The table below lists the maximum zone-centre phonon frequency without LO shift, volume per atom, density and minimum optical phonon frequency of 9 crystals that contain selenium, calculated with PBE+D4 in CP2K 2026.2.

```
crystal       structure  max. phonon at Γ, no LO shift (cm⁻¹)  volume per atom (Å³)  density (g/cm³)  min. optical phonon at Γ (cm⁻¹)
ZnCdSeS            P3m1                                 293.8                 24.18             4.96                               71
Te5Se                C2                                 146.9                 30.91             6.42                               48
Bi2Sb2Te3Se3         Pm                                 178.5                 30.30             7.02                               37
ZnIn2Se4            I-4                                 237.1                 26.86             5.40                               66
Bi4Te2Se3S         C2/m                                 192.1                 29.91             7.55                               43
Zn3CdSe4           Amm2                                 238.6                 25.66             5.05                              −43
InSe                R3m                                 224.3                 29.38             5.48                               36
Cd2SeS             P3m1                                 261.5                 26.95             5.17                               30
GaInSe2          P6_3mc                                 250.3                 26.97             5.27                              −65
```

The largest volume per atom in the table belongs to Te5Se (30.91 Å³), the smallest to ZnCdSeS (24.18 Å³). In most cases a crystal with a higher density than another also has a larger volume per atom. An exception is Bi4Te2Se3S: its density is higher than that of Te5Se (7.55 g/cm³ against 6.42 g/cm³), yet its volume per atom is smaller (29.91 Å³ against 30.91 Å³). The density of a crystal equals its mean atomic mass over its volume per atom. If these are in u and Å³, a factor of 1.6605 converts the ratio to g/cm³. Mean volume per atom: 30.37 Å³ for the 3 crystals that contain tellurium, 26.67 Å³ for all others. Negative entries here are imaginary frequencies written as negative numbers. Each one shows that the structure is not stable in this form.